We calculated the Debye temperature, Drude plasma energy and formation energy of 6 crystals of four elements with PBEsol, using the unnamed code. The results are given in the table.

| crystal | structure | elastic Debye temperature (K) | Drude plasma energy (eV) | formation energy (eV/atom) |
|---|---|---|---|---|
| TaAlCN | P3m1 | 460.29 | 2.915 | -0.50 |
| TiTaAlRu | P4mm | 350.37 | 4.143 | -0.32 |
| Ti2VCN2 | I4mm | 951.90 | 5.591 | -1.37 |
| SrMg2InSn | I4mm | 271.37 | 4.067 | -0.42 |
| TaWCN | Pmm2 | 631.62 | 1.939 | -0.75 |
| NbVCN | Pmm2 | 772.39 | 4.247 | -0.73 |

There is a tendency for the formation energy to decrease as the Debye temperature increases. For TiTaAlRu and SrMg2InSn the order is not as expected. TiTaAlRu has a higher Debye temperature (350.37 K against 271.37 K) and a higher formation energy (-0.32 eV/atom against -0.42 eV/atom). The 3 crystals that contain tantalum have a mean formation energy of -0.52 eV/atom. The others have a mean of -0.84 eV/atom.